## Minimum direct gap, electron affinity and ionisation energy across films with (311) faces

For 6 films with (311) faces, I give the minimum direct gap, electron affinity and ionisation energy below. These are calculated values, obtained with r2SCAN as implemented in the unnamed code.

| crystal | crystal structure | film | minimum direct gap (eV) | electron affinity (eV) | ionisation energy (eV) |
|---|---|---|---|---|---|
| Li2O(311) | antifluorite | 18.0 Å | 3.3 | 1.21 | 4.334 |
| Cu2O(311) | Pn-3m | 5.1 Å | 0.9 | 4.41 | 5.317 |
| Mg2Si(311) | antifluorite | 11.4 Å | 0.2 | 3.51 | 3.709 |
| CaF2(311) | fluorite | 16.3 Å | 6.6 | 1.06 | 7.674 |
| Si(311) | diamond | 6.6 Å, H-capped | 2.1 | 3.34 | 5.391 |
| SrF2(311) | fluorite | 10.6 Å | 6.2 | 1.06 | 7.226 |

Crystals with a larger minimum direct gap mostly have a higher ionisation energy as well, though not in every case. I note an exception in Li2O(311) and Cu2O(311). The minimum direct gap is 3.3 eV for Li2O(311) and 0.9 eV for Cu2O(311), and the ionisation energy is 4.334 eV and 5.317 eV, so the ionisation energy of Li2O(311) is lower. The ionisation energy is highest for CaF2(311) and lowest for Mg2Si(311), at 7.674 eV and 3.709 eV respectively.